We calculated the density and band gap of 9 crystals that contain zinc with PBEsol in VASP and give the results in the table. The mean atomic mass is not a calculated result. It follows directly from the formula.

| crystal | structure | density (g/cm³) | mean atomic mass (u) | band gap (eV) |
|---|---|---|---|---|
| Zn3N2O8 | P2_1/c | 4.6 | 27.09 | 2.967 |
| MgZn2O3 | C2 | 4.7 | 33.84 | 1.397 |
| Mg3ZnSe4 | P3m1 | 3.7 | 56.77 | 1.867 |
| Zn3Ni3Ge2 | Pmm2 | 8.5 | 64.68 | 0.000 |
| Zn2PI | R3m | 4.8 | 72.16 | 0.785 |
| Zn5CdSe6 | P3m1 | 5.4 | 76.09 | 0.845 |
| Zn3CdTe2S2 | Amm2 | 5.3 | 78.48 | 0.506 |
| ZnPb2O3 | C2/m | 7.7 | 87.96 | 1.787 |
| ZnHg3TeS3 | Pmm2 | 8.8 | 111.37 | 0.000 |

On the whole, the mean atomic mass rises with the density: where the density is higher, the mean atomic mass tends to be higher too. This does not hold for Zn3Ni3Ge2 against Zn3CdTe2S2. With 8.5 g/cm³ its density is higher than the 5.3 g/cm³ of Zn3CdTe2S2, but its mean atomic mass is lower: 64.68 u compared with 78.48 u. Zn3CdTe2S2 has the heavier atoms but still the lower density. This follows from the larger volume per atom in Zn3CdTe2S2: 24.75 Å³, against 12.61 Å³ in Zn3Ni3Ge2. Density is mean atomic mass over volume per atom, and the volume difference outweighs the mass difference. The highest density in the set belongs to ZnHg3TeS3 at 8.8 g/cm³, the lowest to Mg3ZnSe4 at 3.7 g/cm³.